Density and elastic constant C44 of crystals of three elements, calculated values

The following table gives the density and elastic constant C44 for 12 crystals of three elements. These values come from PBEsol calculations carried out in VASP 6.6.1.

| crystal | structure | density (g/cm³) | C44 (GPa) |
|---|---|---|---|
| NiRuGe2 | P4/mmm | 9.701 | 39.41 |
| Hf2NiRu | P4/mmm | 13.438 | 63.63 |
| CeIr3B | Pm-3m | 16.061 | 39.61 |
| BaAlGe | I4_1md | 4.848 | 36.28 |
| Al3InAs4 | P-43m | 4.266 | 46.28 |
| MgZnO2 | R-3m | 5.294 | 70.73 |
| ZrTaB2 | P4/mmm | 9.432 | 100.75 |
| CuAg2Sn | Heusler | 9.715 | 42.79 |
| Cs2CrF6 | Fm-3m | 4.106 | 6.96 |
| Y2Be3As4 | P-6m2 | 4.388 | 23.18 |
| Sr2CaSe3 | P-3m1 | 4.418 | 38.87 |
| Si2GeC | P-4m2 | 3.926 | 93.89 |

The elastic constant C44 is highest for ZrTaB2 (100.75 GPa) and lowest for Cs2CrF6 (6.96 GPa). No systematic trend connects the elastic constant C44 with the density in the table. The elastic constant C44 of NiRuGe2 (39.41 GPa) is close to that of Sr2CaSe3 (38.87 GPa), whereas their density differs clearly, 9.701 g/cm³ compared with 4.418 g/cm³.